This page lists the net spin moment per atom and density of 12 crystals of space group Pnma. I calculated all values with PBE in the unnamed code.

| crystal | net moment per atom (μB) | density (g/cm³) |
|---|---|---|
| DyRuSi | 1.7 | 9.0 |
| FeHO2 | 0.0 | 4.2 |
| MnB | 0.9 | 6.6 |
| LaCrO3 | 0.6 | 6.6 |
| YTiO3 | 0.2 | 5.3 |
| LiFeAsO4 | 0.6 | 4.2 |
| YCrO3 | 0.6 | 5.6 |
| GdLuO3 | 1.4 | 9.0 |
| NbCrP | 0.5 | 7.1 |
| DyCoSi | 1.6 | 8.4 |
| CoSi | 0.1 | 6.2 |
| Co2Si | 0.2 | 7.6 |

I see a general tendency for a larger net spin moment per atom to go with a higher density. LiFeAsO4 does not fit the trend. Compared with CoSi, its net spin moment per atom is larger (0.6 μB against 0.1 μB), while its density is lower (4.2 g/cm³ against 6.2 g/cm³). A further case is YCrO3 compared with Co2Si. Its net spin moment per atom is larger (0.6 μB versus 0.2 μB), and still the density comes out lower for YCrO3, at 5.6 g/cm³ against 7.6 g/cm³ for Co2Si. The 4 crystals that contain silicon have a mean density of 7.8 g/cm³. The others average 6.1 g/cm³.